Calculated minimum direct gap and mean nearest-neighbour distance for films with (010) faces

Below are 8 films with (010) faces. For each, minimum direct gap and mean nearest-neighbour distance were computed with PBEsol in the unnamed code.

| crystal | crystal structure | film | minimum direct gap (eV) | mean nearest-neighbour distance (Å) |
|---|---|---|---|---|
| ZnCdHg4Se6(010) | Cm | 19.2 Å | 0.26 | 2.5489 |
| K2BiSbTe4(010) | C2/m | 6.7 Å | 0.60 | 3.1380 |
| ZrGeO4(010) | Cmmm | 10.0 Å | 0.74 | 1.9441 |
| Al3InAs4(010) | Cm | 6.1 Å | 0.95 | 2.4600 |
| Sc5Al5In10As4N16(010) | – | 8 Å, As at the surface | 1.07 | 2.0310 |
| CdGeN2(010) | Pna2_1 | 6.9 Å | 1.35 | 1.9036 |
| HfTiO4(010) | Pc | 14.8 Å | 2.98 | 1.8886 |
| Li3Al2GaO6(010) | C2/m | 12.8 Å | 3.49 | 1.9132 |

Crystals with a larger mean nearest-neighbour distance tend to have a smaller minimum direct gap. Exceptions exist. Take K2BiSbTe4(010): its mean nearest-neighbour distance, 3.1380 Å, is larger than that of ZnCdHg4Se6(010), 2.5489 Å. Yet its minimum direct gap, 0.60 eV, is larger than that of ZnCdHg4Se6(010), 0.26 eV.